Crystals that contain lithium, effective hole mass, minimum direct gap and volume per atom

The data set covers 13 crystals that contain lithium. For each of them the table gives the effective hole mass, minimum direct gap and volume per atom, calculated with PBE+D3 in SIESTA.

```
crystal               hole mass (mₑ)  minimum direct gap (eV)  volume per atom (Å³)
LiNO3 (R3m)                     1.94                     2.21                10.787
LiAuO (I4/mmm)                  1.87                     1.51                13.330
LiAlO2 (R-3m)                   1.75                     6.44                 8.105
CsLiZnF4 (P4/mmm)               1.61                     5.04                16.423
Li4PH (I4_1/a)                  1.18                     1.53                13.619
Li4AsH (I4_1/a)                 0.94                     1.32                14.432
Li3P (P6_3/mmc)                 0.67                     2.16                14.158
LiMgP (half-Heusler)            0.38                     2.54                17.849
LiInTe2 (I-42d)                 0.35                     1.48                32.888
Li2Ag2TeSe (P4mm)               0.34                     0.35                19.954
LiGaTe2 (I-42d)                 0.33                     1.67                29.975
LiZnP (half-Heusler)            0.23                     1.77                15.307
LiCdP (half-Heusler)            0.17                     0.79                18.416
```

Of all the crystals here, LiNO3 has the largest effective hole mass (1.94 mₑ) and LiCdP the smallest effective hole mass (0.17 mₑ). Most crystals with a larger volume per atom come out with a smaller effective hole mass.

Against this tendency, the effective hole mass of CsLiZnF4 (1.61 mₑ) is larger than that of Li3P (0.67 mₑ), although CsLiZnF4 has a larger volume per atom (16.423 Å³ against 14.158 Å³). The mean effective hole mass comes to 1.85 mₑ over the 3 crystals that contain oxygen, and to 0.62 mₑ over all others.